## Computed maximum atomic spin moments for crystals of space group P4/mmm that contain molybdenum

r2SCAN calculations performed in VASP provide the maximum atomic spin moments of the 8 crystals of space group P4/mmm that contain molybdenum collected here. The crystal structures used here had previously been relaxed with PBEsol. No calculation is needed for the mean atomic mass, which follows from the composition given by the formula.

```
crystal      max. spin moment of an atom (μB)  mean atomic mass (u)
Co6WMo                                   0.48                 79.17
Co2IrMo                                  0.81                101.51
CrMoO6                                   1.02                 30.49
TiAl4Ag2Mo                               1.44                 58.44
HfMoO4                                   1.78                 56.41
TiMoTe4                                  1.86                109.04
Ti2CrAl12Mo                              2.68                 35.47
Mn3Zn4Mo                                 3.56                 65.29
```

The maximum atomic spin moment shows no systematic dependence on the mean atomic mass for these crystals. No crystal in the table exceeds the maximum atomic spin moment of Mn3Zn4Mo (3.56 μB), and none falls below that of Co6WMo (0.48 μB).